**Maximum gap near the Fermi level, maximum atomic spin moment and maximum shift of a host atom of point defects in crystals that contain scandium**

For 6 point defects in crystals that contain scandium I computed the maximum gap near the Fermi level, maximum atomic spin moment and maximum shift of a host atom using PBEsol as implemented in VASP. The values are collected below.

```
crystal     crystal structure                                            defect  max. gap near the Fermi level (eV)  max. spin moment of an atom (μB)  max. shift of a host atom (Å)
YScNb2O8                   P2  Y-on-Nb antisite (6-fold site), cell of 24 atoms                                2.62                              0.25                            0.7
Sc3Al3WO12                 R3                  O interstitial, cell of 39 atoms                                2.67                              0.63                            0.4
ScAl2InO6                  R3        Al vacancy (site 1 of 2), cell of 39 atoms                                3.61                              0.29                            0.3
Ba2ScCuO4              P4/mmm                      Cu vacancy, cell of 31 atoms                                2.25                              0.19                            0.2
ScInCu2O4                R-3m               Cu-on-In antisite, cell of 32 atoms                                0.62                              0.73                            0.1
ScInO3               P6_3/mmc                      Sc vacancy, cell of 29 atoms                                1.88                              0.41                            0.1
```

The largest maximum gap near the Fermi level here belongs to the Al vacancy in ScAl2InO6, at 3.61 eV. At the other end is the Cu-on-In antisite in ScInCu2O4, with 0.62 eV. On the whole, the maximum shift of a host atom is larger where the maximum gap near the Fermi level is larger.

Compare the Al vacancy in ScAl2InO6 with the Y-on-Nb antisite in YScNb2O8: the first has the larger maximum gap near the Fermi level (3.61 eV against 2.62 eV) and still the smaller maximum shift of a host atom (0.3 Å against 0.7 Å). The Y-on-Nb antisite in YScNb2O8 and the O interstitial in Sc3Al3WO12 have nearly the same maximum gap near the Fermi level (2.62 eV and 2.67 eV), but clearly different values of maximum shift of a host atom: 0.7 Å and 0.4 Å.